## Results for point defects in crystals that contain tantalum (change in volume per atom and distance to the site's neighbours)

For this table I ran VASP with PBEsol on 9 point defects in crystals that contain tantalum and took their change in volume per atom and distance to the site's neighbours from the output.

```
crystal     crystal structure                                          defect  change in volume (%)  mean distance to neighbours (Å)
Ta                        bcc                      Au-doped, cell of 32 atoms                  -0.3                           2.8667
Ti3TaSi4                 Pmmm                      Zr-doped, cell of 32 atoms                   1.5                           2.8256
TaAlNiAg                F-43m                      Au-doped, cell of 32 atoms                   1.6                           2.7844
TaNbRu2                P4/mmm  25% W, −0.8% biaxial strain in the (001) plane                   0.4                           2.6419
ZrTa3C4                 Pm-3m                       B-doped, cell of 32 atoms                   0.5                           2.2640
NaLiTaNbO6                 R3                      Mn-doped, cell of 40 atoms                   0.4                           2.2245
Ti2Ta2NbC5                R3m                                           20% N                  -0.8                           2.2208
Ti2TaWN4                 P3m1                       B-doped, cell of 32 atoms                   1.0                           2.1913
TaSiC2                 P6_3mc                                        12.5% Sb                   0.9                           2.1295
```

- I get the largest distance to the site's neighbours for Au-doped Ta (2.8667 Å) and the smallest distance to the site's neighbours for TaSiC2 with 12.5% Sb (2.1295 Å).
- As far as I can tell, knowing the distance to the site's neighbours of a crystal in this set tells you little about its change in volume per atom.
- With a distance to the site's neighbours of 2.2245 Å, Mn-doped NaLiTaNbO6 is close to Ti2Ta2NbC5 with 20% N at 2.2208 Å. Their changes in volume per atom, though, are 0.4 % and -0.8 %.